We calculated the distance to the site's neighbours, change in volume per atom and density of states near the Fermi level of 10 point defects in crystals that contain strontium with PBEsol. The calculations used GPAW. The table gives the results.

| crystal | crystal structure | defect | mean distance to neighbours (Å) | change in volume (%) | DOS within 0.4 eV of the Fermi level (states/eV per atom) |
|---|---|---|---|---|---|
| SrCuP | P6_3/mmc | Pb-doped, cell of 24 atoms | 2.6665 | 4.7 | 0.207 |
| SrCu2Sb2 | P4/nmm | 25% Bi | 2.6983 | 2.3 | 0.301 |
| Sr2HfRuO6 | I4/m | 16.7% N | 1.9757 | 0.7 | 0.423 |
| SrAlSi | P-6m2 | Bi-doped, cell of 24 atoms | 2.6942 | 2.5 | 0.423 |
| SrGaCu2 | R-3m | 25% Cd | 2.5800 | 2.2 | 0.470 |
| SrAl2 | cubic Laves | 12.5% Ba | 3.4748 | 1.0 | 0.503 |
| Sr5Si2Se | P4/mmm | 10% La | 3.1191 | 1.1 | 0.524 |
| SrAg2 | Imma | Hf-doped, cell of 24 atoms | 3.4011 | -3.4 | 0.526 |
| SrCd | CsCl type | 12.5% Zr | 3.0592 | -5.5 | 0.712 |
| SrMg2 | P6_3/mmc | 25% Zr | 3.5973 | -8.8 | 0.930 |

For distance to the site's neighbours, SrMg2 with 25% Zr stands at the top with 3.5973 Å. Sr2HfRuO6 with 16.7% N stands at the bottom with 1.9757 Å. The distance to the site's neighbours largely follows the density of states near the Fermi level. Crystals with a higher density of states near the Fermi level mostly show a larger distance to the site's neighbours. Compare SrGaCu2 with 25% Cd with SrCu2Sb2 with 25% Bi. The density of states near the Fermi level of SrGaCu2 with 25% Cd is higher, at 0.470 states/eV per atom against 0.301 states/eV per atom. But its distance to the site's neighbours is smaller, at 2.5800 Å against 2.6983 Å.